This data set lists the surface energy and mean nearest-neighbour distance of 14 films that contain magnesium. All values were calculated with PET-OMat-S in UPET 0.3.1.

| crystal | crystal structure | film | surface energy (J/m²) | mean nearest-neighbour distance (Å) |
|---|---|---|---|---|
| MgNiO2(11-20) | R-3m | 6.0 Å | 2.0 | 2.01 |
| MgHfN2(110) | I-42d | 5.1 Å | 1.8 | 2.01 |
| MgZnO2(11-20) | R-3m | 6.1 Å | 1.6 | 2.02 |
| MgCd2O3(10-10) | P-3m1 | 11.2 Å | 1.6 | 2.16 |
| MgZnCuO3(11-20) | P3m1 | 8.0 Å | 0.9 | 1.92 |
| MgTaNbO6(100) | P-42_1m | 4.7 Å | 0.8 | 1.90 |
| Mg4ZnPd(100) | C2/m | 20.2 Å | 0.7 | 2.77 |
| Mg3Sn(0001) | P6_3/mmc | 7.8 Å | 0.5 | 3.15 |
| MgZn4S5(100) | Imm2 | 7.6 Å | 0.4 | 2.31 |
| MgHf2IN3(110) | P4/mmm | 4.5 Å | 0.4 | 2.22 |
| MgGeAsP(11-20) | R3m | 8.0 Å | 0.3 | 2.42 |
| KMgAs(11-20) | P6_3mc | 8.9 Å | 0.3 | 2.82 |
| MgZnTe2(11-20) | R3m | 8.8 Å | 0.3 | 2.67 |
| Mg2Zn3Te5(010) | R3m | 8.7 Å | 0.2 | 2.67 |

On the whole, mean nearest-neighbour distance and surface energy move in opposite directions: where the mean nearest-neighbour distance is larger, the surface energy tends to be lower. The trend does not hold for Mg3Sn(0001) and MgGeAsP(11-20). Although Mg3Sn(0001) has the larger mean nearest-neighbour distance of the two (3.15 Å versus 2.42 Å), its surface energy of 0.5 J/m² is higher than that of MgGeAsP(11-20) (0.3 J/m²). A further case is MgNiO2(11-20), whose mean nearest-neighbour distance (2.01 Å) is larger than that of MgTaNbO6(100) (1.90 Å) but whose surface energy (2.0 J/m²) is higher than that of MgTaNbO6(100) (0.8 J/m²). Of the crystals listed, Mg2Zn3Te5(010) has the lowest surface energy (0.2 J/m²) and MgNiO2(11-20) the highest (2.0 J/m²). The 5 crystals that contain oxygen have a mean surface energy of 1.4 J/m². For the remaining entries the mean is 0.5 J/m².